Listed here are 16 crystals that contain selenium together with their band gap, effective electron mass and effective hole mass, each obtained from an r2SCAN calculation in VASP 6.6.1.

```
crystal,structure,band gap (eV),electron mass (mₑ),hole mass (mₑ)
Mg5Hg2Te6Se,Imm2,1.616,0.172,0.5
Mg2Zn4Se3S3,P3m1,2.266,0.194,0.5
SiSe2,C2,1.774,0.510,1.2
MnCd3Se4,Pmm2,1.215,0.141,0.3
Ge2PbTe2Se,Cm,0.586,0.448,0.3
GaInCd4Ag2Se8,Amm2,0.727,0.085,0.2
Zn7Te5SeS,Cm,1.493,0.130,0.3
Zn3Cd3Te4Se2,Pm,0.820,0.106,0.2
ZnCd3Se4,Pc,1.181,0.103,0.3
Zn4AlGaAg2Se8,Amm2,1.428,0.126,0.4
CdSnSe2,R3m,0.963,0.181,0.7
Li2MgSnSe2S2,Pc,2.663,0.410,0.7
GaIn3Tl4Se8,P-42m,0.992,0.406,0.6
GeSnTeSe,Cm,0.317,0.176,0.3
VCu3Se3S,R3m,0.998,1.664,0.6
TeSeO4,Ima2,3.338,0.507,1.6
```

The effective electron mass ranges from 0.085 mₑ for GaInCd4Ag2Se8 to 1.664 mₑ for VCu3Se3S. On the whole, the effective hole mass follows the effective electron mass. Where the effective electron mass is larger, the effective hole mass is usually larger too. Among the crystals that break the pattern are Ge2PbTe2Se and Mg5Hg2Te6Se, where a larger effective electron mass for Ge2PbTe2Se (0.448 mₑ against 0.172 mₑ) goes with a smaller effective hole mass (0.3 mₑ against 0.5 mₑ). The same pattern is broken again by GeSnTeSe and Zn4AlGaAg2Se8. Here GeSnTeSe shows the larger effective electron mass (0.176 mₑ, while Zn4AlGaAg2Se8 has 0.126 mₑ), and still the effective hole mass of GeSnTeSe, 0.3 mₑ, is smaller than the 0.4 mₑ of Zn4AlGaAg2Se8.